So what we're looking at is volume per atom, bulk modulus and shear modulus for 11 crystals of three elements, all calculated with PET-OMat-S in UPET.

| crystal | structure | volume per atom (Å³) | bulk modulus (GPa) | shear modulus (GPa) |
|---|---|---|---|---|
| CrFe3O6 | R3 | 10.5 | 190 | 89 |
| Fe6CoPd | Amm2 | 12.3 | 171 | 71 |
| InCuO2 | R-3m | 14.2 | 118 | 41 |
| TaAlRu2 | Heusler | 14.8 | 233 | 121 |
| CrPt3Si4 | R3 | 13.9 | 187 | 46 |
| Mn6AlGa | Cmmm | 12.4 | 126 | 63 |
| TaNbP2 | Fmm2 | 16.1 | 195 | 123 |
| Al5CoRh4 | P4/m | 13.2 | 186 | 93 |
| Ta3Te5Se | Cm | 25.6 | 49 | 41 |
| HfWO5 | C2/m | 14.5 | 190 | 70 |
| Ti3Al2Mo3 | R32 | 15.8 | 149 | 62 |

Among these crystals, Ta3Te5Se has the largest volume per atom, 25.6 Å³, while CrFe3O6 has the smallest, 10.5 Å³. So here the volume per atom doesn't follow the shear modulus in any obvious way. Averaged over the 3 crystals that contain tantalum, the volume per atom is 18.8 Å³, while the others come to 13.3 Å³.